## On the minimum direct gaps of crystals that contain oxygen

For 11 crystals that contain oxygen, the minimum direct gaps were calculated with WC in Quantum ESPRESSO 7.5, and the results are collected in the following table. Relaxation of the crystal structures had been carried out with PBE before the present calculations were made. Unlike the other quantities, the mean atomic mass follows from the formula and is not a calculated result.

| crystal | minimum direct gap (eV) | mean atomic mass (u) |
|---|---|---|
| AlGa2InO6 (Cm) | 1.6 | 37.7 |
| MgO (rock salt) | 4.4 | 20.2 |
| Hf3SnO8 (P-4m2) | 2.4 | 65.2 |
| YAl2BiO6 (I-42m) | 2.6 | 44.8 |
| MgZn2O3 (Cm) | 1.3 | 33.8 |
| Ba2SrHf3O9 (P-3m1) | 3.8 | 69.4 |
| SrLi2Nb2O7 (I4/mmm) | 2.0 | 33.3 |
| TaNbO5 (Pmn2_1) | 2.9 | 50.6 |
| Al2O3 (Ia-3) | 5.1 | 20.4 |
| Hf3GeO8 (Cmmm) | 2.3 | 61.3 |
| Sr2ZrSnO6 (P4/mmm) | 2.6 | 48.1 |

Of all entries, the minimum direct gap of Al2O3 is the largest, with 5.1 eV. The minimum direct gap of MgZn2O3 is the smallest, with 1.3 eV. Within this set of crystals, the mean atomic mass shows no evident dependence on the minimum direct gap.